We calculated the maximum atomic spin moment, density of states near the Fermi level and degree of spin polarisation near the Fermi level of 6 crystals of space group P-3m1 that contain selenium with PBE, using CP2K 2026.2, and list them in the table. The crystal structures had been relaxed beforehand with a different method, PBE+D3(BJ). The mean atomic mass listed here follows from the formula and is not an outcome of the calculations.

```
crystal,max. spin moment of an atom (μB),mean atomic mass (u),DOS within 0.2 eV of the Fermi level (states/eV per atom),degree of spin polarisation (%)
VSn2Se6,1.81,84.69,0.357,68.7
VSnSe4,1.67,80.92,0.444,69.5
VPtSe2S2,1.54,78.01,0.330,67.6
VSnSe2S2,1.49,65.29,0.269,76.8
LiV3Se6,0.97,63.36,0.551,2.2
V3Se2S4,0.74,48.78,0.552,0.5
```

The density of states near the Fermi level and the degree of spin polarisation near the Fermi level largely run against each other: a higher density of states near the Fermi level usually comes with a lower degree of spin polarisation near the Fermi level. One exception is VSnSe4, which has a higher density of states near the Fermi level than VPtSe2S2 (0.444 states/eV per atom against 0.330 states/eV per atom) but a higher degree of spin polarisation near the Fermi level (69.5 % against 67.6 %). Among the crystals, 3 contain tin. Their density of states near the Fermi level averages 0.357 states/eV per atom, while that of the others averages 0.478 states/eV per atom. At 0.552 states/eV per atom, the density of states near the Fermi level of V3Se2S4 is the highest in the table. At the other end stands VSnSe2S2, whose density of states near the Fermi level of 0.269 states/eV per atom is the lowest.